Listed below are the Young's modulus, c-axis lattice thermal conductivity at 300 K, basal-plane thermal expansion coefficient at 300 K and minimum direct gap of 6 crystals of space group R-3m. All values were obtained from PBEsol calculations in VASP.

<table>
<tr><th>crystal</th><th>Young's modulus (GPa)</th><th>c-axis lattice thermal conductivity at 300 K (W/(m K))</th><th>basal-plane thermal expansion coefficient at 300 K (×10⁻⁶/K)</th><th>minimum direct gap (eV)</th></tr>
<tr><td>YTlTe2</td><td>54</td><td>1</td><td>14.97</td><td>1.11</td></tr>
<tr><td>SrCN2</td><td>42</td><td>10</td><td>12.91</td><td>4.17</td></tr>
<tr><td>CaMgO2</td><td>214</td><td>16</td><td>12.39</td><td>4.33</td></tr>
<tr><td>CdGeN2</td><td>218</td><td>5</td><td>10.71</td><td>0.95</td></tr>
<tr><td>Y2ScAlN4</td><td>289</td><td>6</td><td>9.84</td><td>1.18</td></tr>
<tr><td>Sc2GaInN4</td><td>257</td><td>4</td><td>9.73</td><td>2.20</td></tr>
</table>

Of the crystals in the table, Y2ScAlN4 has the highest Young's modulus (289 GPa) and SrCN2 the lowest Young's modulus (42 GPa). In general, the basal-plane thermal expansion coefficient at 300 K is smaller where the Young's modulus is higher. YTlTe2 and SrCN2 do not follow this trend. YTlTe2 has the higher Young's modulus (54 GPa against 42 GPa), but its basal-plane thermal expansion coefficient at 300 K is larger (14.97 ×10⁻⁶/K against 12.91 ×10⁻⁶/K).